Results for elemental crystals: maximum zone-centre phonon frequency without LO shift, Debye temperature, volume per atom and minimum optical phonon frequency

This memo covers 11 elemental crystals. For each one the table gives maximum zone-centre phonon frequency without LO shift, Debye temperature, volume per atom and minimum optical phonon frequency, as calculated with MEAM in LAMMPS 22 Jul 2025.

\begin{tabular}{lrrrr}
\hline
crystal & max. phonon at Γ, no LO shift (cm⁻¹) & elastic Debye temperature (K) & volume per atom (Å³) & min. optical phonon at Γ (cm⁻¹) \\
\hline
Pd (P6\_3/mmc) & 194.1 & 285 & 14.718 & 62 \\
Co (Fd-3m) & 424.4 & 474 & 11.489 & 75 \\
Pd (hcp) & 190.6 & 288 & 14.732 & 86 \\
Pd (Fd-3m) & 347.1 & 365 & 16.091 & 92 \\
Al (P6\_3/mmc) & 307.2 & 443 & 16.600 & 93 \\
Y (hcp) & 138.8 & 235 & 33.173 & 98 \\
Li (R-3m) & 227.3 & 380 & 21.252 & 104 \\
Al (hcp) & 295.8 & 451 & 16.658 & 120 \\
Li (hcp) & 252.3 & 377 & 21.258 & 129 \\
Mg (hcp) & 247.8 & 383 & 23.174 & 139 \\
Ir (hcp) & 275.0 & 429 & 14.168 & 144 \\
\hline
\end{tabular}

Co comes out on top for Debye temperature with 474 K, while Y sits at the bottom with 235 K. In most cases a higher Debye temperature goes along with a higher maximum zone-centre phonon frequency without LO shift. Compare Mg with Pd (Fd-3m): Mg has the higher Debye temperature, 383 K against 365 K, and still its maximum zone-centre phonon frequency without LO shift is lower, 247.8 cm⁻¹ against 347.1 cm⁻¹. If we split the table, the 3 crystals that contain palladium come to 313 K on average for Debye temperature, and the remaining ones to 396 K.